The table below lists the band gaps of 13 crystals that contain silver, as they were calculated with rSCAN in GPAW 26.7.0. The atomic positions and cells had been relaxed with r2SCAN before the present calculations were made. Unlike the other columns, the mean atomic mass was not calculated but taken from the chemical formula.

<table>
<tr><th>crystal</th><th>mean atomic mass (u)</th><th>band gap (eV)</th></tr>
<tr><td>YAgTe2 (P3m1)</td><td>112.99</td><td>1.351</td></tr>
<tr><td>In5Ni2Ag2Bi (P3m1)</td><td>111.62</td><td>0.000</td></tr>
<tr><td>AlInAg2Te4 (I-4)</td><td>108.49</td><td>1.023</td></tr>
<tr><td>NbAg (P4/mmm)</td><td>100.39</td><td>0.000</td></tr>
<tr><td>Ag3SI (R3)</td><td>96.51</td><td>0.933</td></tr>
<tr><td>Ag3AsSe3 (R3c)</td><td>90.78</td><td>0.976</td></tr>
<tr><td>VAg3Se4 (I-43m)</td><td>86.30</td><td>0.166</td></tr>
<tr><td>Ag3AsS3 (R3c)</td><td>70.67</td><td>1.312</td></tr>
<tr><td>NaAgSe (P4/nmm)</td><td>69.94</td><td>0.708</td></tr>
<tr><td>NaAgSe (P4/mmm)</td><td>69.94</td><td>0.383</td></tr>
<tr><td>Li2AgSb (F-43m)</td><td>60.88</td><td>0.627</td></tr>
<tr><td>Al12CuAgIr2 (P3m1)</td><td>54.98</td><td>0.000</td></tr>
<tr><td>SrAgCO3F (P-6m2)</td><td>39.21</td><td>2.308</td></tr>
</table>

The band gap and the mean atomic mass did not show any clear connection here.